### Computed formation energy and volume per atom across crystals of space group R-3c

The calculations used SevenNet-l3i5 in SevenNet 0.13.0 and cover 18 crystals of space group R-3c. For each, the table gives the formation energy and volume per atom.

| crystal | formation energy (eV/atom) | volume per atom (Å³) |
|---|---|---|
| AgPO3 | -0.701 | 9.4 |
| AlGaO3 | -2.328 | 9.5 |
| Li2F3 | -2.296 | 9.9 |
| YAlO3 | -3.285 | 10.4 |
| Ti2O3 | -2.908 | 10.6 |
| ScTiO3 | -3.051 | 11.1 |
| LuBO3 | -3.151 | 11.4 |
| TeO3 | -0.798 | 12.1 |
| LaGaO3 | -2.676 | 12.2 |
| Ca3LiRuO6 | -2.253 | 12.3 |
| TaAgO3 | -1.991 | 12.5 |
| LuScO3 | -3.389 | 13.4 |
| Lu2O3 | -3.660 | 13.6 |
| LaAgO3 | -1.670 | 14.0 |
| KBiO3 | -1.086 | 15.5 |
| Ga2S3 | -0.472 | 18.8 |
| Ba4ZrO6 | -2.796 | 19.1 |
| GaInSe3 | -0.306 | 25.1 |

The formation energy does not follow the volume per atom in any clear way here.